The table below lists the volume per atom and formation energy of 11 crystals of space group P4mm, all calculated with PBEsol in GPAW 26.7.0. Not all of these crystals are necessarily makeable, and calculations like these cannot settle that. Some exist only on paper.

```
crystal     volume per atom (Å³)  formation energy (eV/atom)
Cs2LiInCl4                  34.1                     -1.6556
RuSbO3                      12.4                     -0.8074
La2Al6AgAu                  20.6                     -0.5616
CoNi2RuSi8                  13.3                     -0.4719
WMoSi3Ge                    13.7                     -0.4089
CoPtSiGe                    13.5                     -0.3658
MnCdCoSi                    12.9                     -0.1818
NbReW2                      15.8                     -0.0817
Ga4NiCu4Au                  13.6                     -0.0584
LiZnAl                      16.7                      0.0109
NiCuPtMo9                   14.5                      0.0601
```

We see no clear connection between formation energy and volume per atom across these crystals. If you sort by volume per atom, Cs2LiInCl4 comes out on top with 34.1 Å³, while RuSbO3 sits at the bottom with 12.4 Å³.